Calculated values of defect formation energy, maximum shift of a host atom and outward shift of the neighbours for point defects in crystals that contain zinc

Calculations with MACE-MPA-0 in MACE 0.3.16 were made for 9 point defects in crystals that contain zinc, and the defect formation energy, maximum shift of a host atom and outward shift of the neighbours obtained from them are listed below.

| crystal | crystal structure | defect | defect formation energy (eV) | max. shift of a host atom (Å) | mean outward shift of neighbours (Å) |
|---|---|---|---|---|---|
| ZnCd3Te2Se2 | P3m1 | Te-on-Se antisite (next to 3 Cd and 1 Zn), cell of 32 atoms | 0.4 | 0.117 | 0.12 |
| ZnAl6 | R-3m | Al vacancy (site 2 of 3), cell of 27 atoms | 0.7 | 0.099 | -0.03 |
| Zn4GeSnO8 | F-43m | Sn-on-Zn antisite, cell of 28 atoms | 1.4 | 0.099 | -0.02 |
| ZnCo2S4 | spinel | Zn vacancy, cell of 27 atoms | 1.6 | 0.035 | 0.01 |
| ZnS | Imm2 | S vacancy, +0.75% biaxial strain in the (110) plane, cell of 31 atoms | 2.2 | 0.651 | -0.16 |
| MgZn2Te3 | Cm | Te vacancy (site 1 of 6), cell of 35 atoms | 3.1 | 1.473 | 0.08 |
| Zn2CdO3 | P6_3mc | Cd vacancy, cell of 35 atoms | 3.9 | 0.360 | 0.09 |
| Na2Zn2O3 | P2_1/c | O vacancy (3-fold site), cell of 27 atoms | 4.0 | 0.394 | -0.28 |
| Zn2GeSnO6 | R3 | Ge vacancy, cell of 39 atoms | 9.2 | 0.329 | 0.18 |

The largest outward shift of the neighbours in the table was that of the Ge vacancy in Zn2GeSnO6, 0.18 Å, and the smallest was that of the O vacancy in Na2Zn2O3, -0.28 Å. No clear relation between the outward shift of the neighbours and the maximum shift of a host atom appeared in this table. The defect energies referred to neutral defects and to atoms exchanged with the pure elements.